### Calculated volume per atom and density of states near the Fermi level for crystals of space group Amm2

The table lists the volume per atom and density of states near the Fermi level of 8 crystals of space group Amm2, all calculated with PBE in the unnamed plane-wave code.

```
crystal	volume per atom (Å³)	DOS within 0.2 eV of the Fermi level (states/eV per atom)
TaNb2P3	16.00	0.2
PtIr3Si2Ge2	14.78	0.5
TiWSi2Ge2	14.82	0.4
Ta3CN2	11.77	0.2
TiTaAl4	16.06	0.4
Ni3PtSi2Ge2	13.37	0.3
Co3PtSi2Ge2	12.95	0.6
Pd3PtSi2Ge2	15.41	0.2
```

The mean density of states near the Fermi level is 0.4 states/eV per atom for the 5 crystals that contain germanium and 0.3 states/eV per atom for those that do not. The volume per atom does not follow the density of states near the Fermi level in any clear way here.

Since PBE usually overestimates volumes a little, the densities obtained with it are usually slightly too low.